### Crystals of space group R-3m and their effective electron mass, isotopically pure lattice thermal conductivity at 300 K and basal-plane thermal expansion coefficient at 300 K

Listed here are 7 crystals of space group R-3m with their effective electron mass, isotopically pure lattice thermal conductivity at 300 K and basal-plane thermal expansion coefficient at 300 K, each obtained from a PBEsol calculation in VASP 6.6.1.

| crystal | electron mass (mₑ) | lattice thermal conductivity at 300 K, single isotopes (W/(m K)) | basal-plane thermal expansion coefficient at 300 K (×10⁻⁶/K) |
|---|---|---|---|
| KLaO2 | 0.82 | 5 | 9.32 |
| LiAlO2 | 0.52 | 25 | 9.51 |
| Sc2AlInN4 | 0.52 | 9 | 8.77 |
| RbLuS2 | 0.48 | 5 | 12.10 |
| Ca2PI | 0.43 | 2 | 15.76 |
| KBiS2 | 0.24 | 2 | 17.97 |
| K4ZnAs2 | 0.23 | 1 | 34.19 |

For effective electron mass, the range runs from 0.23 mₑ for K4ZnAs2 up to 0.82 mₑ for KLaO2. Where the effective electron mass is larger, the basal-plane thermal expansion coefficient at 300 K is usually smaller. For KLaO2 and Sc2AlInN4, things go the other way: KLaO2 leads in effective electron mass with 0.82 mₑ against 0.52 mₑ, but its basal-plane thermal expansion coefficient at 300 K is larger, at 9.32 ×10⁻⁶/K compared with 8.77 ×10⁻⁶/K.